VASP calculations with r2SCAN give the mean nearest-neighbour distance and density of states near the Fermi level listed here for 9 crystals that contain oxygen.

```
crystal           structure  mean nearest-neighbour distance (Å)  DOS within 0.2 eV of the Fermi level (states/eV per atom)
Mg2ZnHgO4            P4/mmm                                2.233                                                       0.08
BaTaPO2              P4/mmm                                2.337                                                       0.16
AlInO3     cubic perovskite                                1.985                                                       0.16
Ba2TiRuO6             Fm-3m                                2.159                                                       0.22
Ti2Pb2O5             P4/mmm                                2.136                                                       0.29
ZrNbPb2O6               R3m                                2.136                                                       0.38
VO2                I4_1/amd                                1.898                                                       0.41
Zn3CuO4                  Cm                                1.951                                                       0.51
Ca2NbSnO6              I4/m                                2.112                                                       0.61
```

The largest mean nearest-neighbour distance belongs to BaTaPO2 (2.337 Å), the smallest to VO2 (1.898 Å). Crystals with a larger mean nearest-neighbour distance mostly have a lower density of states near the Fermi level. The trend fails for Ti2Pb2O5 against AlInO3. Mean nearest-neighbour distance: 2.136 Å and 1.985 Å. Density of states near the Fermi level: 0.29 states/eV per atom and 0.16 states/eV per atom. So Ti2Pb2O5 has the larger mean nearest-neighbour distance, yet its density of states near the Fermi level is higher.